We ran mBJ calculations in VASP for 15 crystals that contain bismuth. The table shows the resulting minimum direct gaps. We did not relax the structures again here. They had already been relaxed with PBE. The mean atomic mass follows directly from each formula.

| crystal | structure | minimum direct gap (eV) | mean atomic mass (u) |
|---|---|---|---|
| CsBiO2 | R-3m | 2.392 | 93 |
| Bi2O3 | R-3c | 3.441 | 93 |
| TaPb2BiO6 | Amm2 | 2.817 | 90 |
| Na2Bi2SeO3 | Imm2 | 2.279 | 74 |
| GaIn2BiS6 | R3 | 2.163 | 70 |
| ScBiO3 | Cm | 3.497 | 60 |
| Sn4BiSb3O14 | R-3m | 3.089 | 58 |
| Ca2TaBiO6 | Pmm2 | 3.082 | 57 |
| LaFe2BiO6 | R3 | 2.336 | 56 |
| LiSn2BiO6 | P4/mmm | 3.700 | 55 |
| Li2BiSbO4 | Pmma | 1.088 | 51 |
| NaZr2BiO6 | P4/mmm | 3.705 | 51 |
| AlBiO4 | P3_121 | 2.732 | 50 |
| Si4BiSb3O14 | R-3m | 3.209 | 41 |
| NaLi6BiO6 | R-3m | 2.812 | 26 |

NaZr2BiO6 has the largest minimum direct gap here (3.705 eV). Li2BiSbO4 has the smallest (1.088 eV). In these crystals, minimum direct gap and mean atomic mass do not appear to be related in any clear way. The minimum direct gap of Bi2O3 (3.441 eV) is close to that of ScBiO3 (3.497 eV). The mean atomic mass, however, is 93 u for Bi2O3 and 60 u for ScBiO3.